# Shear modulus, elastic constant C11 and elastic constant C44 of crystals that contain carbon

Each of the 8 crystals that contain carbon in the table has its shear modulus, elastic constant C11 and elastic constant C44 listed, as calculated with PET-OMAD-S in UPET.

```
crystal    structure  shear modulus (GPa)  C11 (GPa)  C44 (GPa)
SiGePbC          R3m                39.64        143         29
LiAlC       P6_3/mmc                47.12        266         41
MgNi3C         Pm-3m                74.23        352         51
Si4GeC          P3m1                57.32        166         52
Si3C           P-3m1                50.96        144         64
Si5C3          P-43m               106.76        260        135
Hf3Nb2CN4       R-3m               151.15        451        187
HfTi3WC5         R3m               169.14        478        191
```

Crystals with a higher elastic constant C44 mostly have a higher shear modulus as well. Si3C and MgNi3C go against this. The elastic constant C44 is 64 GPa for Si3C and 51 GPa for MgNi3C, while the shear modulus is 50.96 GPa for Si3C and 74.23 GPa for MgNi3C, so Si3C has the lower shear modulus despite its higher elastic constant C44. The highest shear modulus in the table belongs to HfTi3WC5, at 169.14 GPa. At the other end is SiGePbC, with 39.64 GPa.